Values for lattice thermal conductivity at 300 K, mean nearest-neighbour distance, minimum optical phonon frequency and band gap of 15 crystals that contain zirconium come from r2SCAN calculations run in the unnamed plane-wave code.

| crystal | lattice thermal conductivity at 300 K (W/(m K)) | mean nearest-neighbour distance (Å) | min. optical phonon at Γ (cm⁻¹) | band gap (eV) |
|---|---|---|---|---|
| ZrHf3Se8 (P2/m) | 2.59 | 2.637 | 49 | 0.34 |
| ZrS2 (Fd-3m) | 4.79 | 2.572 | 60 | 0.79 |
| ZrHf3S8 (P2/m) | 3.67 | 2.518 | 55 | 0.85 |
| Sr6ZrO8 (Fm-3m) | 5.00 | 2.352 | 70 | 4.33 |
| MgZrN2 (R-3m) | 16.54 | 2.239 | 164 | 1.45 |
| Zr3N2O3 (Cmcm) | 15.31 | 2.105 | 114 | 3.25 |
| ZrHf3O8 (P2/m) | 17.37 | 2.088 | 80 | 4.33 |
| Zr3HfO8 (C222) | 11.48 | 2.067 | 116 | 4.58 |
| ZrGeO4 (Pmn2_1) | 9.86 | 1.938 | 115 | 2.66 |
| ZrTiGe2O8 (Immm) | 9.68 | 1.924 | 73 | 1.94 |
| ZrTiO4 (Pmc2_1) | 3.20 | 1.897 | 32 | 3.20 |
| ZrTiSi2O8 (Immm) | 7.73 | 1.835 | 55 | 1.76 |
| ZrGeO4 (I4_1/a) | 13.30 | 1.833 | 169 | 4.60 |
| ZrHfGe2O8 (I-4) | 11.28 | 1.832 | 156 | 4.73 |
| Zr2SiGeO8 (I-4) | 11.93 | 1.782 | 169 | 4.69 |

- ZrHf3O8 has the highest lattice thermal conductivity at 300 K (17.37 W/(m K)), ZrHf3Se8 the lowest (2.59 W/(m K)).
- A higher lattice thermal conductivity at 300 K usually goes with a higher minimum optical phonon frequency.
- ZrHf3O8 and ZrHfGe2O8 go against this: ZrHf3O8 has the higher lattice thermal conductivity at 300 K (17.37 W/(m K) vs 11.28 W/(m K)), yet its minimum optical phonon frequency is lower (80 cm⁻¹ vs 156 cm⁻¹).